Below are 9 crystals that contain zirconium. For each, the density, volume per atom, bulk modulus and shear modulus are given. The values come from PET-MAD-S 1.6 calculations in UPET 0.3.1.

| crystal | density (g/cm³) | volume per atom (Å³) | bulk modulus (GPa) | shear modulus (GPa) |
|---|---|---|---|---|
| CsRb2KZr2F12 (P3m1) | 4.0 | 17.5 | 27.8 | 13.8 |
| K2ZrWSe6 (P4/mmm) | 5.1 | 26.9 | 61.4 | 30.4 |
| Zr3V2Ru3Si (P-6) | 7.9 | 16.5 | 168.6 | 46.0 |
| Zr5As4 (P6_3/mcm) | 7.3 | 19.0 | 122.8 | 61.4 |
| ZrAg2WO6 (R-3) | 7.9 | 12.3 | 168.1 | 71.7 |
| ZrTaSi2 (Pmn2_1) | 8.4 | 16.2 | 166.0 | 100.2 |
| ZrTa3Si2 (Pmc2_1) | 11.4 | 16.7 | 162.3 | 105.4 |
| ZrSiGe2O8 (Cmm2) | 5.5 | 9.8 | 242.3 | 139.8 |
| Zr5HfN6 (Cm) | 8.3 | 11.9 | 239.0 | 168.2 |

There is a negative tendency. Where the shear modulus is higher, the volume per atom is mostly smaller. An exception: ZrTa3Si2 has a higher shear modulus than ZrAg2WO6 (105.4 GPa against 71.7 GPa). Its volume per atom is larger all the same (16.7 Å³ against 12.3 Å³).